# Computed values for crystals of space group P-3m1 that contain tin: formation energy and density

The table below covers 17 crystals of space group P-3m1 that contain tin. For each one it gives the formation energy and density as I computed them with WC in SIESTA 5.4.2.

\begin{tabular}{lrr}
\hline
crystal & formation energy (eV/atom) & density (g/cm³) \\
\hline
Ti4Sn2CN & -1.081 & 6.49 \\
CuAuSn2 & -0.069 & 9.99 \\
Au2SnPbO4 & -0.655 & 9.53 \\
Sn3Te2S & -0.384 & 6.14 \\
AuSn2Bi & -0.023 & 9.71 \\
InCuSn2 & 0.042 & 7.34 \\
InAuSn2 & -0.054 & 8.76 \\
InAgSn2 & 0.052 & 7.39 \\
Cr4Sn2CN & -0.160 & 7.71 \\
In2Pd9Sn & -0.467 & 11.38 \\
GeSn & 0.119 & 5.40 \\
SrAu2SnO4 & -1.098 & 7.97 \\
Hf4Sn2CN & -1.066 & 12.10 \\
In2Cu9Sn & 0.054 & 9.25 \\
AuPdSn2 & -0.326 & 10.50 \\
In2Ag9Sn & -0.033 & 10.13 \\
ZnAu2SnO4 & -0.719 & 9.47 \\
\hline
\end{tabular}

Of all the entries, GeSn comes out with the highest formation energy (0.119 eV/atom), while the lowest formation energy belongs to SrAu2SnO4 (-1.098 eV/atom). The density tells you little about the formation energy in this table. I don't see a consistent pattern. I find almost equal density values for Au2SnPbO4 and AuSn2Bi, 9.53 g/cm³ and 9.71 g/cm³, but a clear gap in the formation energy, -0.655 eV/atom against -0.023 eV/atom.